**Calculated maximum atomic spin moment and gap between filled and empty levels of point defects in crystals that contain nitrogen**

For each of 7 point defects in crystals that contain nitrogen, the maximum atomic spin moment and gap between filled and empty levels given in the table were obtained from r2SCAN calculations carried out with VASP. The crystal structures used in these calculations had previously been relaxed with PBEsol.

\begin{tabular}{lrrrr}
\hline
crystal & crystal structure & defect & max. spin moment of an atom (μB) & gap between filled and empty levels (eV) \\
\hline
NiCN2 & Cmcm & C-on-N antisite, cell of 32 atoms & 1.4 & 0.00 \\
Si3Ge3N8 & R3 & Ge vacancy, cell of 27 atoms & 0.6 & 0.44 \\
Si5GeN8 & R-3m & Si vacancy (4-fold site), cell of 27 atoms & 0.5 & 0.00 \\
Hf3Si3N8 & R3 & In-doped, cell of 28 atoms & 0.4 & 0.64 \\
GaN & wurtzite & N interstitial, cell of 37 atoms & 0.4 & 0.40 \\
Sr2BBrN2 & R-3m & N vacancy, cell of 23 atoms & 0.1 & 0.00 \\
MgSiN2 & I-42d & 12.5\% Al & 0.1 & 0.00 \\
\hline
\end{tabular}

No consistent tendency in the maximum atomic spin moment can be read from the gap between filled and empty levels for this set of crystals.